Listed here are 8 crystals with the Heusler structure that contain antimony together with their band gap and lattice parameter a, as calculated in SIESTA at the PBEsol level.

```json
[
  {"crystal": "Li2CdSb", "band gap (eV)": 0.0, "a (Å)": 6.699},
  {"crystal": "NiCu2Sb", "band gap (eV)": 0.0, "a (Å)": 6.043},
  {"crystal": "Li2AgSb", "band gap (eV)": 0.0, "a (Å)": 6.469},
  {"crystal": "Li2CuSb", "band gap (eV)": 0.0, "a (Å)": 6.253},
  {"crystal": "NaLi2Sb", "band gap (eV)": 0.7, "a (Å)": 6.789},
  {"crystal": "CsLi2Sb", "band gap (eV)": 0.7, "a (Å)": 7.596},
  {"crystal": "KNa2Sb", "band gap (eV)": 0.8, "a (Å)": 7.694},
  {"crystal": "RbLi2Sb", "band gap (eV)": 1.1, "a (Å)": 7.354}
]
```

The band gap and the lattice parameter a tend to go up and down together across the table. The tendency does not hold for CsLi2Sb and RbLi2Sb. Although CsLi2Sb has a larger lattice parameter a (7.596 Å, against 7.354 Å for RbLi2Sb), its band gap of 0.7 eV is smaller than the 1.1 eV of RbLi2Sb. The largest lattice parameter a here belongs to KNa2Sb (7.694 Å), and the smallest to NiCu2Sb (6.043 Å).